Below are distance to the site's neighbours and density of states near the Fermi level of 12 point defects in crystals that contain germanium. None of the values is measured. They were computed in the unnamed code with r2SCAN.

| crystal | crystal structure | defect | mean distance to neighbours (Å) | DOS within 0.4 eV of the Fermi level (states/eV per atom) |
|---|---|---|---|---|
| Si6GeC5 | Pmm2 | 8.33% Ga | 1.9933 | 0.030 |
| SnGeSiC | Pm | 8.33% B | 2.1340 | 0.059 |
| Cu2GeSe3 | Imm2 | S-doped, cell of 30 atoms | 2.2597 | 0.161 |
| GePb2C | R3m | 14.3% N | 2.4211 | 0.286 |
| Si2Ge5Sn | P3m1 | As-doped, cell of 32 atoms | 2.5037 | 0.117 |
| LaIrGe3 | I4mm | Sb-doped, cell of 25 atoms | 2.5519 | 0.308 |
| Cu2GeS3 | Imm2 | Cl-doped, cell of 30 atoms | 2.5552 | 0.212 |
| TaW3Si7Ge | Cm | 16.7% Ti | 2.6338 | 0.224 |
| Ni2Ge | P6_3/mmc | Pt-doped, cell of 36 atoms | 2.6586 | 0.547 |
| SiGe4Sn2Pb | Pm | 25% Bi | 2.7658 | 0.256 |
| ScZrGa2Ge2 | Amm2 | Hf-doped, cell of 36 atoms | 2.9701 | 0.397 |
| Hf2Ge | I4/mcm | Ti-doped, cell of 24 atoms | 3.1797 | 0.401 |

The distance to the site's neighbours spans from 1.9933 Å for Si6GeC5 with 8.33% Ga to 3.1797 Å for Ti-doped Hf2Ge. The distance to the site's neighbours and the density of states near the Fermi level tend to rise together. Crystals with a larger distance to the site's neighbours mostly have a higher density of states near the Fermi level. Cl-doped Cu2GeS3 and GePb2C with 14.3% N form an exception. Cl-doped Cu2GeS3 has a larger distance to the site's neighbours (2.5552 Å against 2.4211 Å). Its density of states near the Fermi level is lower all the same (0.212 states/eV per atom against 0.286 states/eV per atom). Another departure involves TaW3Si7Ge with 16.7% Ti and Sb-doped LaIrGe3. With 2.6338 Å, TaW3Si7Ge with 16.7% Ti exceeds the 2.5519 Å of Sb-doped LaIrGe3 in distance to the site's neighbours. The density of states near the Fermi level of TaW3Si7Ge with 16.7% Ti still does not follow. At 0.224 states/eV per atom, it is lower than the 0.308 states/eV per atom of Sb-doped LaIrGe3. By distance to the site's neighbours, TaW3Si7Ge with 16.7% Ti and Pt-doped Ni2Ge are almost equal, at 2.6338 Å and 2.6586 Å. By density of states near the Fermi level, they are not, at 0.224 states/eV per atom and 0.547 states/eV per atom. Mean distance to the site's neighbours: 2.1828 Å for the 3 crystals that contain carbon, 2.6754 Å for all others.